# Computed maximum atomic spin moment and band gap on the k-point mesh of crystals of space group P31m

We calculated the maximum atomic spin moment and band gap on the k-point mesh of 9 crystals of space group P31m with r2SCAN. The calculations were run in VASP, and the results are collected in the table below. All structures were first relaxed with PBE+U. Only then were the listed properties calculated, with a different method. A gap below 0.1 eV counts as zero.

| crystal | max. spin moment of an atom (μB) | gap on the k-point mesh (eV) |
|---|---|---|
| Rb3V3B2O12 | 0.00 | 1.75 |
| Na3V5O14 | 0.00 | 2.34 |
| Sr5NiSn3O12 | 1.52 | 1.75 |
| Ba5NiSn3O12 | 1.54 | 1.81 |
| V3Mn2Tl3O14 | 1.63 | 1.08 |
| V3In3Ni2O14 | 1.64 | 0.46 |
| Cs3Cr5O9 | 3.06 | 0.70 |
| Rb3Cr5O9 | 3.07 | 0.73 |
| V2Mn3In3O14 | 3.89 | 0.00 |

Broadly, the maximum atomic spin moment moves against the band gap on the k-point mesh: a larger band gap on the k-point mesh mostly goes with a smaller maximum atomic spin moment. Rb3Cr5O9 and V3In3Ni2O14 show an exception. The band gap on the k-point mesh is larger for Rb3Cr5O9 (0.73 eV, against 0.46 eV for V3In3Ni2O14), yet the maximum atomic spin moment of Rb3Cr5O9 is larger: 3.07 μB against 1.64 μB.